# Maximum atomic spin moment and density of states near the Fermi level of point defects in crystals that contain oxygen from calculation

Below are 8 point defects in crystals that contain oxygen. Their maximum atomic spin moment and density of states near the Fermi level come from r2SCAN calculations carried out in the unnamed code.

<table>
<tr><th>crystal</th><th>crystal structure</th><th>defect</th><th>max. spin moment of an atom (μB)</th><th>DOS within 0.4 eV of the Fermi level (states/eV per atom)</th></tr>
<tr><td>TiV3O8</td><td>Cmmm</td><td>N-doped, cell of 24 atoms</td><td>0.996</td><td>0.24</td></tr>
<tr><td>LaNiO3</td><td>R-3c</td><td>Y-doped, cell of 40 atoms</td><td>1.029</td><td>0.12</td></tr>
<tr><td>BaSrRu2O6</td><td>Amm2</td><td>N-doped, cell of 30 atoms</td><td>1.210</td><td>0.24</td></tr>
<tr><td>Sr2RuSnO6</td><td>I4/m</td><td>Ga-doped, cell of 40 atoms</td><td>1.283</td><td>0.20</td></tr>
<tr><td>Ti2NbVO8</td><td>Cmm2</td><td>O vacancy (site 2 of 4), cell of 23 atoms</td><td>1.685</td><td>0.28</td></tr>
<tr><td>BaRu2O6</td><td>P-31m</td><td>Fe-doped, cell of 27 atoms</td><td>2.245</td><td>0.09</td></tr>
<tr><td>VO2</td><td>P4_2/mnm</td><td>Fe-doped, cell of 24 atoms</td><td>3.931</td><td>0.41</td></tr>
<tr><td>Gd2BiO2</td><td>I4/mmm</td><td>25% F</td><td>6.903</td><td>0.19</td></tr>
</table>

The maximum atomic spin moment does not follow the density of states near the Fermi level in any clear way here. Gd2BiO2 with 25% F has the largest maximum atomic spin moment in the table, 6.903 μB, and N-doped TiV3O8 the smallest, 0.996 μB.